**Defect formation energy, outward shift of the neighbours and maximum shift of a host atom computed for point defects in crystals that contain copper**

We calculated the defect formation energy, outward shift of the neighbours and maximum shift of a host atom of 10 point defects in crystals that contain copper with PET-OMat-S, using UPET. The results are listed below.

```
crystal      crystal structure                                                               defect  defect formation energy (eV)  mean outward shift of neighbours (Å)  max. shift of a host atom (Å)
Al7Cu                     Cmmm                  Cu-on-Al antisite (next to 12 Al), cell of 32 atoms                          -0.1                                 -0.04                            0.1
AlCuRu                    Fmmm                                  Ru-on-Cu antisite, cell of 24 atoms                           0.3                                  0.01                            0.1
Al8NiCuMo2              P4/mmm          Ni-on-Mo antisite (next to 8 Al and 2 Cu), cell of 24 atoms                           0.5                                 -0.03                            0.1
AlCuPt2                 P4/mmm                                         Cu vacancy, cell of 31 atoms                           1.0                                 -0.03                            0.0
ZnCu2GeS4                I-42m                                         Zn vacancy, cell of 31 atoms                           1.9                                 -0.10                            0.1
Ca3Zn2Cu2P4              P-3m1                     Zn-on-P antisite (4-fold site), cell of 44 atoms                           2.7                                  0.02                            0.2
Hf2Cu                   I4/mmm  Hf vacancy, −1% biaxial strain in the (001) plane, cell of 26 atoms                           2.8                                  0.00                            0.1
Zn2InCuSe4               I-42m                                  Cu-on-Se antisite, cell of 32 atoms                           3.1                                  0.02                            0.4
Cr4AlCuS8                F-43m           Cu-on-S antisite (next to 1 Al and 3 Cr), cell of 28 atoms                           3.8                                  0.09                            0.1
SrCaCu2O4               I4/mmm                                         Sr vacancy, cell of 31 atoms                           6.9                                  0.07                            0.3
```

The outward shift of the neighbours is largest for the Cu-on-S antisite in Cr4AlCuS8, at 0.09 Å, and smallest for the Zn vacancy in ZnCu2GeS4, at -0.10 Å. Crystals with a higher defect formation energy mostly have a larger outward shift of the neighbours as well. The tendency does not hold for the Zn vacancy in ZnCu2GeS4 and the Ru-on-Cu antisite in AlCuRu. Although the Zn vacancy in ZnCu2GeS4 has a higher defect formation energy (1.9 eV against 0.3 eV), its outward shift of the neighbours of -0.10 Å is smaller than the 0.01 Å of the Ru-on-Cu antisite in AlCuRu. The defects carry no charge. Atoms removed or added are exchanged with the pure elements.